Calculated densities of states near the Fermi level of crystals of space group Cm

Below are 12 crystals of space group Cm. Their densities of states near the Fermi level come from PBE+D3(BJ) calculations run in VASP. The mean atomic mass needs no calculation of the crystal. It is fixed by the chemical formula. Calculations of this kind do not show whether all of these crystals can be made. Some of them exist only on paper.

```
crystal       DOS within 0.2 eV of the Fermi level (states/eV per atom)  mean atomic mass (u)
Hf2TaSe4S2                                                        0.303                 102.0
NbMoSeS3                                                          0.470                  60.7
InBBiN                                                            0.337                  87.2
LaYC2I2                                                           0.297                  84.3
TaNbS2O2                                                          0.428                  61.7
WSnSe2S2                                                          0.285                  87.4
NbWTe4                                                            0.518                 131.2
Bi2Sb2As3Br3                                                      0.264                 112.6
NbWN2Cl2                                                          0.303                  62.6
TiWSe2S2                                                          0.440                  75.6
InBAsN                                                            0.390                  53.6
Zr2TiSe5S                                                         0.144                  73.0
```

The mean atomic masses do not follow the densities of states near the Fermi level in any clear way in these data. Averaged over the 4 crystals that contain niobium, the density of states near the Fermi level is 0.430 states/eV per atom. Over the rest it is 0.307 states/eV per atom. The highest density of states near the Fermi level in the set belongs to NbWTe4 at 0.518 states/eV per atom, the lowest to Zr2TiSe5S at 0.144 states/eV per atom.